Results for crystals of two elements: electron mean free path at 300 K, density of states near the Fermi level, phonon-limited resistivity at 300 K and volume per atom

Each of the 16 crystals of two elements below is given with its electron mean free path at 300 K, density of states near the Fermi level, phonon-limited resistivity at 300 K and volume per atom. These were calculated with r2SCAN in the unnamed plane-wave code.

```
crystal             electron mean free path at 300 K (nm)  DOS within 0.2 eV of the Fermi level (states/eV per atom)  resistivity from phonons at 300 K (μΩ cm)  volume per atom (Å³)
IrO2 (rutile)                                       15.40                                                       0.47                                       8.59                 10.61
Ti2N (P-31m)                                         1.97                                                       0.76                                     105.15                 12.17
ZnCu (CsCl type)                                    18.53                                                       0.24                                       4.01                 12.44
Al2Ni (P2_1/m)                                       7.53                                                       0.43                                      21.28                 13.27
Al2Ir (P-62m)                                       20.53                                                       0.22                                      10.23                 14.43
HfIr3 (Cu3Au type)                                   9.93                                                       0.64                                      10.81                 15.31
Mo2P3 (P-6m2)                                       12.54                                                       0.20                                      24.84                 15.58
Ti2Pd (I4/mmm)                                       7.85                                                       0.58                                      15.39                 15.93
ScRu (CsCl type)                                    11.08                                                       0.79                                       6.69                 16.28
Ta4Al3 (P6/mmm)                                      2.68                                                       0.73                                      52.81                 16.55
ZrCu (P4/nmm)                                        6.12                                                       0.57                                      19.21                 17.31
Ta3Mo (Cmcm)                                         4.64                                                       0.97                                      16.73                 17.36
Sc2Al (P6_3/mmc)                                     2.16                                                       1.15                                      70.16                 21.26
SnP (rock salt)                                     10.44                                                       0.31                                       9.10                 21.40
Zr3In (I4/mmm)                                       3.66                                                       0.84                                      42.93                 22.54
PdTe2 (CdI2 type)                                    6.76                                                       0.46                                      23.58                 25.11
```

The density of states near the Fermi level is highest for Sc2Al (1.15 states/eV per atom) and lowest for Mo2P3 (0.20 states/eV per atom). In general, the longer the electron mean free path at 300 K, the lower the density of states near the Fermi level. An exception is ScRu. It has a longer electron mean free path at 300 K than ZrCu (11.08 nm and 6.12 nm), yet a higher density of states near the Fermi level (0.79 states/eV per atom and 0.57 states/eV per atom).